### Band gap and surface energy in films with (010) faces

The table holds calculated band gap and surface energy. It covers 14 films with (010) faces. The calculations used r2SCAN+rVV10 in the unnamed plane-wave code.

```
crystal          crystal structure    film  band gap (eV)  surface energy (J/m²)
MgVO3(010)                    Cmcm  10.1 Å            1.6                  0.977
FeAsSe(010)                 P2_1/c   8.7 Å            0.0                  1.395
VCoCu(010)                    Imm2   7.0 Å            0.0                  3.337
Ni2SiGe(010)                Pmc2_1   5.6 Å            0.0                  2.400
NiPtSiGe(010)               P2_1/m   3.5 Å            0.0                  1.388
MgZn2CdO4(010)                Amm2  12.0 Å            0.0                  2.759
In2AuSb3(010)                 Imm2   7.0 Å            0.0                  0.636
AuPdSn8(010)                  C222   5.8 Å            0.0                  0.494
NbVO5(010)                      Cm   5.5 Å            2.1                  0.724
GaNiPdAs(010)               Pmn2_1   5.6 Å            0.0                  1.496
ScAlN2(010)                 Pna2_1   6.8 Å            2.9                  2.072
YSc2In2N5(010)                Imm2   6.9 Å            1.2                  1.290
NiSb2(010)                    Pnnm  15.7 Å            0.0                  1.069
ScIn2Cu3O6(010)               C2/m  14.8 Å            0.8                  1.247
```

VCoCu(010) has the highest surface energy in the table, 3.337 J/m². AuPdSn8(010) has the lowest surface energy, 0.494 J/m². Sorting by surface energy gives no clear order in the band gap.